Calculations with PBE0@PBE in GPAW provided the ionisation energy, band gap and electron affinity of the 6 films with (10-10) faces in the table. The calculations used crystal structures that had been relaxed with r2SCAN.

| crystal | crystal structure | film | ionisation energy (eV) | band gap (eV) | electron affinity (eV) |
|---|---|---|---|---|---|
| CsCaBr3(10-10) | P6_3/mmc | 13.4 Å | 7.339 | 6.6 | 0.8 |
| SiC(10-10) | P6_3mc | 5.3 Å, H-capped | 6.093 | 4.9 | 1.2 |
| CsCdBr3(10-10) | P6_3/mmc | 13.2 Å | 6.963 | 4.9 | 2.0 |
| ZrSiC2(10-10) | P6_3mc | 8.5 Å | 3.746 | 1.4 | 2.4 |
| Mg4PBr5(10-10) | P-62m | 13.6 Å | 6.595 | 3.9 | 2.7 |
| CdTe(10-10) | wurtzite | 11.9 Å | 6.107 | 2.6 | 3.5 |

A larger band gap is mostly accompanied by a smaller electron affinity in this table. Compared with ZrSiC2(10-10), Mg4PBr5(10-10) has a larger band gap (3.9 eV against 1.4 eV) and nevertheless a larger electron affinity (2.7 eV against 2.4 eV). The largest band gap in the table is found for CsCaBr3(10-10), with 6.6 eV. The smallest band gap is that of ZrSiC2(10-10), with 1.4 eV. Grouping the table by whether the crystals contain bromine gives a mean band gap of 5.1 eV for those 3 crystals and 3.0 eV for the others.